## Computed change in volume per atom, gap between filled and empty levels and distance to the site's neighbours for a set of point defects in crystals that contain zinc

Calculations with r2SCANh in the unnamed plane-wave code gave the change in volume per atom, gap between filled and empty levels and distance to the site's neighbours of 7 point defects in crystals that contain zinc, which the table reports.

```
crystal      crystal structure                      defect  change in volume (%)  gap between filled and empty levels (eV)  mean distance to neighbours (Å)
ZnIn2SnAs4               I-42m   P-doped, cell of 32 atoms                 −0.66                                       0.7                             2.52
ZnCuAgSnSe4                I-4  Hf-doped, cell of 32 atoms                 −0.16                                       1.1                             2.53
ZnCu2SiSe4              Pmn2_1                    12.5% Cd                  0.75                                       1.6                             2.63
Cu2ZnSnSe4                 I-4  Te-doped, cell of 32 atoms                  1.07                                       0.7                             2.73
ZnS                     P6_3mc  Cd-doped, cell of 48 atoms                  1.10                                       3.3                             2.49
ZnAg2SiO4                   Pc  Hg-doped, cell of 32 atoms                  2.35                                       1.6                             2.22
Zn2PN3                  Cmc2_1                      25% Sb                  5.76                                       3.0                             1.95
```

Across the table, the change in volume per atom mostly increases with the gap between filled and empty levels. Compared with Te-doped Cu2ZnSnSe4, Hf-doped ZnCuAgSnSe4 has a larger gap between filled and empty levels (1.1 eV against 0.7 eV) but a change in volume per atom that is smaller (−0.16 % against 1.07 %). This pair runs against the tendency. Averaged over the 3 crystals that contain tin, the gap between filled and empty levels is 0.8 eV. For the remaining crystals it is 2.4 eV.